Density of states near the Fermi level, degree of spin polarisation near the Fermi level and maximum atomic spin moment across crystals of space group Immm

We report density of states near the Fermi level, degree of spin polarisation near the Fermi level and maximum atomic spin moment of 13 crystals of space group Immm, all computed with PBE using GPAW.

| crystal | DOS within 0.2 eV of the Fermi level (states/eV per atom) | degree of spin polarisation (%) | max. spin moment of an atom (μB) |
|---|---|---|---|
| Hf2TiSe6 | 0.53 | 62.53 | 0.5 |
| Hf3V2N5 | 0.48 | 32.38 | 1.4 |
| Ni2Pt | 1.51 | 72.74 | 0.8 |
| Ti2CrN3 | 0.37 | 19.09 | 2.1 |
| Ni3Pd2 | 1.60 | 79.42 | 0.8 |
| CrGa4 | 0.55 | 8.91 | 2.9 |
| Ni2Cu3 | 0.91 | 41.74 | 0.2 |
| Co2Rh | 1.36 | 47.53 | 1.8 |
| AlCo3 | 0.97 | 59.36 | 1.6 |
| Co3Ir2 | 1.28 | 27.52 | 1.7 |
| Cs2TiAsP | 0.46 | 6.43 | 0.5 |
| Fe2Ni3 | 0.86 | 61.92 | 2.7 |
| Nb2CrN3 | 0.52 | 38.50 | 2.4 |

Density of states near the Fermi level and degree of spin polarisation near the Fermi level tend to increase together across the table. An exception is Co3Ir2: its density of states near the Fermi level is higher than that of Hf2TiSe6 (1.28 states/eV per atom against 0.53 states/eV per atom), yet its degree of spin polarisation near the Fermi level is lower (27.52 % against 62.53 %). Crystals that contain titanium (3 in total) average 0.45 states/eV per atom in density of states near the Fermi level, the others 1.00 states/eV per atom. Extremes of density of states near the Fermi level: Ni3Pd2 at 1.60 states/eV per atom and Ti2CrN3 at 0.37 states/eV per atom.